Listed here are 12 films with (001) faces together with their mean nearest-neighbour distance, surface energy and minimum direct gap. All values were obtained from PBE calculations carried out in VASP 6.6.1.

```json
[
  {"crystal": "KF(001)", "crystal structure": "rock salt", "film": "8.1 Å", "mean nearest-neighbour distance (Å)": 2.6933, "surface energy (J/m²)": 0.18, "minimum direct gap (eV)": 5.11},
  {"crystal": "MgSiO3(001)", "crystal structure": "Pnma", "film": "4.8 Å", "mean nearest-neighbour distance (Å)": 1.7827, "surface energy (J/m²)": 1.08, "minimum direct gap (eV)": 3.38},
  {"crystal": "MgS(001)", "crystal structure": "rock salt", "film": "13.1 Å", "mean nearest-neighbour distance (Å)": 2.5702, "surface energy (J/m²)": 0.40, "minimum direct gap (eV)": 3.08},
  {"crystal": "ScGaO3(001)", "crystal structure": "C2/m", "film": "5.9 Å", "mean nearest-neighbour distance (Å)": 1.8821, "surface energy (J/m²)": 1.13, "minimum direct gap (eV)": 2.62},
  {"crystal": "HfCdO3(001)", "crystal structure": "C2/m", "film": "7.1 Å", "mean nearest-neighbour distance (Å)": 2.0479, "surface energy (J/m²)": 0.81, "minimum direct gap (eV)": 2.69},
  {"crystal": "YSc4N5(001)", "crystal structure": "I4/m", "film": "4.6 Å", "mean nearest-neighbour distance (Å)": 2.1512, "surface energy (J/m²)": 1.02, "minimum direct gap (eV)": 0.58},
  {"crystal": "Al2Ga2SiO8(001)", "crystal structure": "C2/m", "film": "22.5 Å", "mean nearest-neighbour distance (Å)": 1.8204, "surface energy (J/m²)": 1.50, "minimum direct gap (eV)": 1.71},
  {"crystal": "NaMgAs(001)", "crystal structure": "P4/nmm", "film": "7.2 Å", "mean nearest-neighbour distance (Å)": 2.9016, "surface energy (J/m²)": 0.26, "minimum direct gap (eV)": 1.04},
  {"crystal": "AgCl(001)", "crystal structure": "rock salt", "film": "16.8 Å", "mean nearest-neighbour distance (Å)": 2.7811, "surface energy (J/m²)": 0.12, "minimum direct gap (eV)": 2.21},
  {"crystal": "Ba2TiO4(001)", "crystal structure": "I4/mmm", "film": "13.5 Å", "mean nearest-neighbour distance (Å)": 2.2210, "surface energy (J/m²)": 0.34, "minimum direct gap (eV)": 1.95},
  {"crystal": "KSbS2(001)", "crystal structure": "C2/c", "film": "8.9 Å", "mean nearest-neighbour distance (Å)": 2.6353, "surface energy (J/m²)": 0.14, "minimum direct gap (eV)": 1.47},
  {"crystal": "TiO2(001)", "crystal structure": "I4_1/amd", "film": "12.1 Å", "mean nearest-neighbour distance (Å)": 1.9472, "surface energy (J/m²)": 1.03, "minimum direct gap (eV)": 1.78}
]
```

At 1.50 J/m², Al2Ga2SiO8(001) has the highest surface energy in the table, and AgCl(001), at 0.12 J/m², has the lowest. As a rule, though with some exceptions, the mean nearest-neighbour distance is smaller for crystals whose surface energy is higher. Compared with KSbS2(001), NaMgAs(001) has a higher surface energy (0.26 J/m² versus 0.14 J/m²) but a larger mean nearest-neighbour distance (2.9016 Å versus 2.6353 Å), contrary to the general pattern.